## Computed values of elastic constant C44, Young's modulus and bulk modulus for crystals that contain iridium

This table holds calculated elastic constant C44, Young's modulus and bulk modulus for 14 crystals that contain iridium. I ran the calculations in the unnamed plane-wave code at the HSE06 level.

| crystal | structure | C44 (GPa) | Young's modulus (GPa) | bulk modulus (GPa) |
|---|---|---|---|---|
| Ta2Al3Ir | P6_3/mmc | 130.3 | 298.88 | 203 |
| Ta3Ir | Pm-3n | 113.8 | 368.36 | 265 |
| AlIrO4 | I4_1md | 143.1 | 345.54 | 266 |
| SrIrAs | P6_3/mmc | 28.2 | 99.57 | 91 |
| Ti2Co3Ir3 | R-3m | 139.2 | 412.03 | 281 |
| IrSn | P6/mmm | 74.0 | 231.19 | 181 |
| GaIrO4 | I4_1md | 114.0 | 288.31 | 256 |
| InIrO4 | I4_1md | 82.5 | 195.17 | 218 |
| Ta6RhIr | Pm-3 | 104.5 | 343.82 | 254 |
| HfMnIrGe | F-43m | 110.1 | 280.49 | 221 |
| TiAl5Ir | P4/mmm | 68.1 | 181.18 | 129 |
| NbAl5Ir2 | I4/mmm | 105.8 | 275.92 | 169 |
| Cu2Ir | CdI2 type | 62.3 | 235.15 | 205 |
| Ta2IrW | Heusler | 134.8 | 346.29 | 283 |

In this table the highest Young's modulus belongs to Ti2Co3Ir3, with 412.03 GPa, and the lowest Young's modulus to SrIrAs, with 99.57 GPa. Crystals with a higher Young's modulus mostly have a higher bulk modulus as well. One deviation concerns NbAl5Ir2 and InIrO4: with 275.92 GPa against 195.17 GPa, NbAl5Ir2 has the higher Young's modulus, yet its bulk modulus, 169 GPa, is lower than the 218 GPa of InIrO4. For AlIrO4 345.54 GPa, GaIrO4 288.31 GPa, InIrO4 195.17 GPa, I find the Young's modulus falling with each step down the group. Averaged over the 4 crystals that contain tantalum, the Young's modulus is 339.34 GPa. For the rest it is 254.46 GPa.